### Calculated change in volume per atom, distance to the site's neighbours and maximum gap near the Fermi level of point defects in crystals that contain oxygen

We ran rVV10 calculations in the unnamed code for 16 point defects in crystals that contain oxygen and report their change in volume per atom, distance to the site's neighbours and maximum gap near the Fermi level in the following table.

```json
[
  {"crystal": "WMo3O12", "crystal structure": "Pm", "defect": "4.17% P", "change in volume (%)": 6.49, "mean distance to neighbours (Å)": 2.237, "max. gap near the Fermi level (eV)": 0.32},
  {"crystal": "LiAlO2", "crystal structure": "P4_12_12", "defect": "Zn-doped, cell of 32 atoms", "change in volume (%)": 3.39, "mean distance to neighbours (Å)": 2.138, "max. gap near the Fermi level (eV)": 3.65},
  {"crystal": "AgNO2", "crystal structure": "Imm2", "defect": "Si-doped, cell of 32 atoms", "change in volume (%)": 3.04, "mean distance to neighbours (Å)": 1.614, "max. gap near the Fermi level (eV)": 1.12},
  {"crystal": "NiO2", "crystal structure": "CdI2 type", "defect": "Pd-doped, cell of 54 atoms", "change in volume (%)": 1.01, "mean distance to neighbours (Å)": 2.007, "max. gap near the Fermi level (eV)": 0.69},
  {"crystal": "WMoO6", "crystal structure": "Pm", "defect": "Nb-doped, cell of 32 atoms", "change in volume (%)": 0.52, "mean distance to neighbours (Å)": 1.966, "max. gap near the Fermi level (eV)": 1.17},
  {"crystal": "PbSeO3", "crystal structure": "P2_1/m", "defect": "Au-doped, cell of 30 atoms", "change in volume (%)": 0.31, "mean distance to neighbours (Å)": 2.832, "max. gap near the Fermi level (eV)": 1.72},
  {"crystal": "CrO3", "crystal structure": "Ama2", "defect": "F-doped, cell of 32 atoms", "change in volume (%)": 0.04, "mean distance to neighbours (Å)": 1.894, "max. gap near the Fermi level (eV)": 1.50},
  {"crystal": "MoO3", "crystal structure": "Pnma", "defect": "25% Zr", "change in volume (%)": -0.02, "mean distance to neighbours (Å)": 2.041, "max. gap near the Fermi level (eV)": 0.68},
  {"crystal": "Bi2S2O", "crystal structure": "Cmme", "defect": "P-doped, cell of 30 atoms", "change in volume (%)": -0.15, "mean distance to neighbours (Å)": 2.869, "max. gap near the Fermi level (eV)": 0.54},
  {"crystal": "GeSnO2", "crystal structure": "P4/nmm", "defect": "F-doped, cell of 32 atoms", "change in volume (%)": -0.93, "mean distance to neighbours (Å)": 2.312, "max. gap near the Fermi level (eV)": 0.86},
  {"crystal": "CuSiO3", "crystal structure": "Pmma", "defect": "25% Al", "change in volume (%)": -0.99, "mean distance to neighbours (Å)": 1.771, "max. gap near the Fermi level (eV)": 1.62},
  {"crystal": "PbO", "crystal structure": "P6_3mc", "defect": "Sb-doped, cell of 32 atoms", "change in volume (%)": -1.04, "mean distance to neighbours (Å)": 2.125, "max. gap near the Fermi level (eV)": 1.29},
  {"crystal": "SrBi2O4", "crystal structure": "C2/m", "defect": "Cd-doped, cell of 28 atoms", "change in volume (%)": -1.09, "mean distance to neighbours (Å)": 2.239, "max. gap near the Fermi level (eV)": 1.58},
  {"crystal": "SnPb3O4", "crystal structure": "I4mm", "defect": "Sb-doped, cell of 32 atoms", "change in volume (%)": -1.68, "mean distance to neighbours (Å)": 2.118, "max. gap near the Fermi level (eV)": 0.82},
  {"crystal": "MnFeH4O4", "crystal structure": "P2/m", "defect": "Al-doped, cell of 40 atoms", "change in volume (%)": -2.03, "mean distance to neighbours (Å)": 1.938, "max. gap near the Fermi level (eV)": 0.41},
  {"crystal": "HgO", "crystal structure": "Pnma", "defect": "Ga-doped, cell of 32 atoms", "change in volume (%)": -2.40, "mean distance to neighbours (Å)": 1.881, "max. gap near the Fermi level (eV)": 0.69}
]
```

We see no clear connection between the maximum gap near the Fermi level and the change in volume per atom among these crystals.